## The density, formation energy and mean nearest-neighbour distance of crystals of space group R-3m from calculations

We use the unnamed code with PBEsol to calculate the density, formation energy and mean nearest-neighbour distance of 9 crystals of space group R-3m. The table shows the results.

```
crystal    density (g/cm³)  formation energy (eV/atom)  mean nearest-neighbour distance (Å)
ZrHf2SnH8             8.08                      -0.318                                 2.02
HfCr4C5               8.20                      -0.066                                 2.06
Ti4C3N                5.14                      -1.200                                 2.12
YScGaInN4             6.56                      -0.908                                 2.25
Ir3Sn2S2             11.72                      -0.311                                 2.45
Al2PCl                2.65                      -0.337                                 2.59
InAuSe2               9.04                      -0.218                                 2.76
Sc2Al3Ga              3.81                      -0.528                                 2.79
SnPb6Se7              8.08                      -0.526                                 3.03
```

We find no clear connection between the mean nearest-neighbour distance and the formation energy of these crystals. SnPb6Se7 has the largest mean nearest-neighbour distance in the table (3.03 Å), and ZrHf2SnH8 has the smallest mean nearest-neighbour distance (2.02 Å).